Below are the volume per atom and elastic constant C11 for 10 crystals that contain tin. All values are my own calculations, done with CHGNet 0.3.0 in the chgnet package.

| crystal | structure | volume per atom (Å³) | C11 (GPa) |
|---|---|---|---|
| NiSnPF | P4/mmm | 16.97 | 70 |
| KScSn2O6 | P4/mmm | 13.23 | 313 |
| NiSn | CsCl type | 16.44 | 82 |
| Pt3Sn | Cu3Au type | 16.76 | 249 |
| CaSnO3 | cubic perovskite | 13.45 | 328 |
| MgSnO3 | cubic perovskite | 13.08 | 311 |
| KLaSn2O6 | P4/mmm | 13.91 | 249 |
| Sr2NbSnO6 | P4/mmm | 13.80 | 277 |
| Cs2SnF6 | P-3m1 | 21.09 | 31 |
| K2SnF6 | P-3m1 | 16.81 | 36 |

Of all entries, CaSnO3 comes out with the highest elastic constant C11 (328 GPa). The lowest elastic constant C11 is that of Cs2SnF6, at 31 GPa. On the whole, the elastic constant C11 is lower where the volume per atom is larger. I note CaSnO3 against MgSnO3 as an exception: the volume per atom is 13.45 Å³ vs. 13.08 Å³, so the volume per atom of CaSnO3 is larger, while its elastic constant C11, 328 GPa, is higher than the 311 GPa I get for MgSnO3. Among the entries, 3 crystals contain fluorine. Their mean elastic constant C11 is 46 GPa, while the others average 258 GPa. NiSnPF and Pt3Sn have nearly the same volume per atom (16.97 Å³ and 16.76 Å³) but clearly different elastic constants C11: 70 GPa and 249 GPa.

Whether every crystal here can actually be made is not something these calculations show. Some are only known on paper.